### Bulk modulus, shear modulus, volume per atom and Poisson's ratio computed for crystals that contain iodine

The table below lists the bulk modulus, shear modulus, volume per atom and Poisson's ratio of 8 crystals that contain iodine, calculated with rev-vdW-DF2 in CP2K.

| crystal | bulk modulus (GPa) | shear modulus (GPa) | volume per atom (Å³) | Poisson's ratio |
|---|---|---|---|---|
| Ag2PbBiI (P3m1) | 30 | 6 | 32.353 | 0.412 |
| Ag2PbSbI (P3m1) | 32 | 6 | 31.172 | 0.414 |
| CsRbPdIBr5 (Imm2) | 15 | 7 | 33.979 | 0.289 |
| Rb2Sr2I3Cl3 (Pmmm) | 18 | 8 | 43.793 | 0.303 |
| CdI2 (R-3m) | 17 | 9 | 37.277 | 0.280 |
| K3BaSe2I (P4/mmm) | 19 | 10 | 43.566 | 0.275 |
| Rb2Ge2I3Cl3 (Pmmm) | 23 | 12 | 35.887 | 0.278 |
| Ag2PbPI (P3m1) | 39 | 15 | 27.435 | 0.327 |

As a rule, though not without exception, a crystal with a larger volume per atom has a lower bulk modulus. The trend does not hold for every pair. K3BaSe2I has the larger volume per atom (43.566 Å³ against 33.979 Å³), yet its bulk modulus is higher than that of CsRbPdIBr5 (19 GPa against 15 GPa). For the 3 entries that contain lead, the volume per atom averages 30.320 Å³. For all other entries it averages 38.900 Å³.